## Crystals of space group R3 compared by formation energy, elastic constant C13 and volume per atom

This table holds formation energy, elastic constant C13 and volume per atom for 9 crystals of space group R3. The values come from PET-OMat-S+D3(BJ) calculations run in UPET.

| crystal | formation energy (eV/atom) | C13 (GPa) | volume per atom (Å³) |
|---|---|---|---|
| BiSbI6 | -0.7317 | 5.4 | 41.22 |
| Hf3SeS5 | -1.6453 | 7.6 | 22.08 |
| Sn3SeS5 | -0.5161 | 12.5 | 23.18 |
| Sn3Se4S2 | -0.4279 | 16.9 | 24.74 |
| AlGa4InAs6 | -0.2763 | 29.0 | 23.78 |
| In8As7P | -0.0930 | 37.4 | 25.47 |
| AlIn3S6 | -0.7791 | 52.5 | 20.74 |
| Y2GaN3 | -1.2300 | 97.6 | 15.38 |
| Ru4SiGe3 | -0.4052 | 113.9 | 13.81 |

There is a tendency for the elastic constant C13 to be lower in crystals whose volume per atom is larger. In8As7P and Hf3SeS5 go against this. The volume per atom is 25.47 Å³ for In8As7P and 22.08 Å³ for Hf3SeS5, while the elastic constant C13 is 37.4 GPa for In8As7P and 7.6 GPa for Hf3SeS5, so In8As7P has the higher elastic constant C13 despite its larger volume per atom.